**How crystals that contain indium differ in maximum zone-centre phonon frequency without LO shift and Young's modulus**

The table below lists the maximum zone-centre phonon frequency without LO shift and Young's modulus of 13 crystals that contain indium, all calculated with MACE-MPA-0+D3(BJ) in MACE 0.3.16.

```
crystal      structure  max. phonon at Γ, no LO shift (cm⁻¹)  Young's modulus (GPa)
AlIn3O6             R3                                   626                    205
YScInN3           P3m1                                   563                    264
InCdSbS            R3m                                   269                     38
Ga5InP6             Cm                                   379                    103
Ga5InTe5Se          Cm                                   248                     39
InGeTe3            R-3                                   285                     37
Ga4InAs2P3         R3m                                   365                     91
InAlSb2          P-4m2                                   294                     54
Sc2AlInN4         P2/m                                   638                    342
GaInCu2O4        P-3m1                                   679                    115
ScGaIn2O6           R3                                   615                    184
Mg2In2Te2S3      P-3m1                                   388                     42
InBi3S6            R3m                                   324                     44
```

Looking at maximum zone-centre phonon frequency without LO shift alone, GaInCu2O4 leads with 679 cm⁻¹, and Ga5InTe5Se trails with 248 cm⁻¹. As a rule, Young's modulus and maximum zone-centre phonon frequency without LO shift rise together in this table. Not every pair fits. With a Young's modulus of 264 GPa, YScInN3 is ahead of GaInCu2O4 at 115 GPa, but its maximum zone-centre phonon frequency without LO shift of 563 cm⁻¹ is lower than the 679 cm⁻¹ of GaInCu2O4. On average, the maximum zone-centre phonon frequency without LO shift comes to 640 cm⁻¹ for the 3 crystals that contain oxygen, and to 375 cm⁻¹ for the rest. Some of these crystals exist only on paper, and calculations of this kind cannot show which of them can be made.